We calculate the maximum atomic spin moment and gap between filled and empty levels of 18 point defects in crystals that contain oxygen with r2SCAN+D3(BJ)-ATM, using the unnamed code, and collect the results in the table below. The crystal structures stem from an earlier relaxation with PBEsol.

| crystal | crystal structure | defect | max. spin moment of an atom (μB) | gap between filled and empty levels (eV) |
|---|---|---|---|---|
| Gd2O3 | P-3m1 | Y-doped, cell of 30 atoms | 6.83 | 4.170 |
| HfGeO4 | P6_3mc | As-doped, cell of 36 atoms | 0.34 | 1.713 |
| SbO2 | C2/c | Ge-doped, cell of 36 atoms | 0.14 | 1.304 |
| ZrHfSi2O8 | Cm | V-doped, cell of 36 atoms | 0.71 | 1.202 |
| HfO2 | P4_2/nmc | Hf vacancy, cell of 47 atoms | 0.66 | 0.655 |
| Ba3HfTi2O9 | Cmm2 | P-doped, cell of 30 atoms | 0.41 | 0.654 |
| Ti2SnO6 | C2 | Li interstitial, cell of 37 atoms | 0.10 | 0.647 |
| ScInSi2O7 | C2 | Ga-doped, cell of 33 atoms | 0.33 | 0.554 |
| AlAsN2O | Cc | Hg-doped, cell of 30 atoms | 0.30 | 0.463 |
| TaNbAl2O8 | Cm | Ge-doped, cell of 36 atoms | 0.20 | 0.191 |
| La2LuYO6 | Pm | La vacancy (site 1 of 2), cell of 29 atoms | 0.50 | 0.096 |
| TiSi2O6 | C2 | Ag-doped, cell of 36 atoms | 0.18 | 0.038 |
| V2CuO6 | P-1 | O vacancy (site 3 of 3), cell of 35 atoms | 0.47 | 0.000 |
| CaSO4 | Pmn2_1 | Ca vacancy, cell of 23 atoms | 0.28 | 0.000 |
| ZrHf2TiO8 | Pm | Hf vacancy (site 1 of 2), cell of 23 atoms | 0.78 | 0.000 |
| La2O3 | C2/m | 25% Ba, −4.5% biaxial strain in the (11-20) plane | 0.32 | 0.000 |
| MgZn7O8 | Amm2 | Ag-doped, cell of 32 atoms | 0.28 | 0.000 |
| Mg3Zn2O5 | R-3m | Zn vacancy, cell of 39 atoms | 0.28 | 0.000 |

Y-doped Gd2O3 has the largest maximum atomic spin moment in the table (6.83 μB), and the Li interstitial in Ti2SnO6 has the smallest maximum atomic spin moment (0.10 μB). Comparing the gap between filled and empty levels with the maximum atomic spin moment, we see no consistent pattern.